The table below lists the volume per atom, longitudinal speed of sound, density and bulk modulus of 10 crystals that contain vanadium, calculated with PBEsol in the unnamed plane-wave code.

```json
[
  {"crystal": "NbV3C4 (Pm-3m)", "volume per atom (Å³)": 9.4, "longitudinal speed of sound (km/s)": 9.76, "density (g/cm³)": 6.5, "bulk modulus (GPa)": 319.8},
  {"crystal": "VW2MoC4 (Pmm2)", "volume per atom (Å³)": 10.0, "longitudinal speed of sound (km/s)": 7.61, "density (g/cm³)": 11.7, "bulk modulus (GPa)": 367.5},
  {"crystal": "VW3N4 (P-6m2)", "volume per atom (Å³)": 9.7, "longitudinal speed of sound (km/s)": 6.89, "density (g/cm³)": 14.1, "bulk modulus (GPa)": 390.4},
  {"crystal": "VRh3 (Cu3Au type)", "volume per atom (Å³)": 13.2, "longitudinal speed of sound (km/s)": 6.81, "density (g/cm³)": 11.3, "bulk modulus (GPa)": 287.6},
  {"crystal": "VRu3 (Cu3Au type)", "volume per atom (Å³)": 13.3, "longitudinal speed of sound (km/s)": 6.78, "density (g/cm³)": 11.1, "bulk modulus (GPa)": 306.4},
  {"crystal": "V3Rh5 (Amm2)", "volume per atom (Å³)": 13.2, "longitudinal speed of sound (km/s)": 6.44, "density (g/cm³)": 10.5, "bulk modulus (GPa)": 269.1},
  {"crystal": "V6SnSb (Pm-3)", "volume per atom (Å³)": 14.6, "longitudinal speed of sound (km/s)": 5.95, "density (g/cm³)": 7.8, "bulk modulus (GPa)": 184.5},
  {"crystal": "VPd2 (Immm)", "volume per atom (Å³)": 13.8, "longitudinal speed of sound (km/s)": 5.73, "density (g/cm³)": 10.5, "bulk modulus (GPa)": 223.2},
  {"crystal": "VCu2 (Immm)", "volume per atom (Å³)": 11.8, "longitudinal speed of sound (km/s)": 5.51, "density (g/cm³)": 8.3, "bulk modulus (GPa)": 186.8},
  {"crystal": "Ta3VO10 (P1)", "volume per atom (Å³)": 11.5, "longitudinal speed of sound (km/s)": 5.29, "density (g/cm³)": 7.8, "bulk modulus (GPa)": 125.9}
]
```

NbV3C4 has the highest longitudinal speed of sound in the set, at 9.76 km/s, while the lowest longitudinal speed of sound belongs to Ta3VO10, at 5.29 km/s. Crystals with a higher bulk modulus tend to have a higher longitudinal speed of sound as well, though not without exceptions. The rule does not hold for every pair. Although VW3N4 has the higher bulk modulus (390.4 GPa, compared with 319.8 GPa for NbV3C4), its longitudinal speed of sound of 6.89 km/s is lower than the 9.76 km/s of NbV3C4.